### Crystals that contain iodine: density of states near the Fermi level, mean nearest-neighbour distance and band gap

We compute the density of states near the Fermi level, mean nearest-neighbour distance and band gap of 8 crystals that contain iodine with PBE+D3(BJ), using VASP 6.6.1, and collect the results in the table.

| crystal | DOS within 0.2 eV of the Fermi level (states/eV per atom) | mean nearest-neighbour distance (Å) | band gap (eV) |
|---|---|---|---|
| Ce2TeI2 (R-3m) | 2.6 | 3.142 | 0.00 |
| AlAuI4 (R-3m) | 0.9 | 2.900 | 0.00 |
| VSbAs2I2 (P-6m2) | 0.6 | 2.832 | 0.00 |
| AuSbPI (Pmc2_1) | 0.5 | 2.661 | 0.00 |
| TiAlPd4I2 (Imm2) | 0.7 | 2.649 | 0.00 |
| VGaAs2I2 (Cm) | 0.4 | 2.569 | 0.00 |
| PdPtAsI (R3m) | 0.4 | 2.558 | 0.00 |
| SrZrC2I2 (Cm) | 0.4 | 2.274 | 0.00 |

A higher density of states near the Fermi level tends to go with a larger mean nearest-neighbour distance in this set. One exception involves TiAlPd4I2 and VSbAs2I2. The density of states near the Fermi level of TiAlPd4I2 is higher (0.7 states/eV per atom against 0.6 states/eV per atom), but its mean nearest-neighbour distance is smaller (2.649 Å against 2.832 Å). The table places Ce2TeI2 at the top in mean nearest-neighbour distance, with 3.142 Å, and SrZrC2I2 at the bottom, with 2.274 Å. The band gaps from PBE+D3(BJ) typically underestimate the measured ones.